**Computed minimum direct gap, maximum zone-centre phonon frequency without LO shift and elastic constant C44 of crystals that contain antimony**

Here are the minimum direct gap, maximum zone-centre phonon frequency without LO shift and elastic constant C44 for 10 crystals that contain antimony. All values were calculated with PBEsol, using SIESTA 5.4.2.

| crystal | minimum direct gap (eV) | max. phonon at Γ, no LO shift (cm⁻¹) | C44 (GPa) |
|---|---|---|---|
| KSnSb (P6_3mc) | 0.389 | 178.8 | 14.39 |
| LiSbTe2 (R-3m) | 0.733 | 224.9 | 27.13 |
| RbLi2Sb (Heusler) | 1.471 | 248.3 | 7.85 |
| AlSb (zinc blende) | 1.501 | 318.2 | 37.76 |
| AlGa2Sb3 (I-4m2) | 0.359 | 331.1 | 38.44 |
| Al2SbAs (P3m1) | 0.376 | 357.3 | 26.59 |
| Al2SbAs (P-4m2) | 0.695 | 359.0 | 41.92 |
| Al4SbAs3 (P-43m) | 0.713 | 386.5 | 46.70 |
| PbSb2O6 (P-31m) | 2.186 | 623.7 | 41.79 |
| Li2TaSbO6 (R3) | 3.042 | 824.4 | 117.92 |

The lowest elastic constant C44 belongs to RbLi2Sb, at 7.85 GPa. The highest belongs to Li2TaSbO6, at 117.92 GPa. As a rule, a higher elastic constant C44 goes with a higher maximum zone-centre phonon frequency without LO shift in this table, with some exceptions. This does not hold for AlSb and Al2SbAs (P3m1). Although AlSb has a higher elastic constant C44, 37.76 GPa against 26.59 GPa, its maximum zone-centre phonon frequency without LO shift of 318.2 cm⁻¹ is lower than the 357.3 cm⁻¹ of Al2SbAs (P3m1). Al2SbAs (P-4m2) and PbSb2O6 have nearly the same elastic constant C44 (41.92 GPa and 41.79 GPa), but clearly different maximum zone-centre phonon frequencies without LO shift: 359.0 cm⁻¹ against 623.7 cm⁻¹.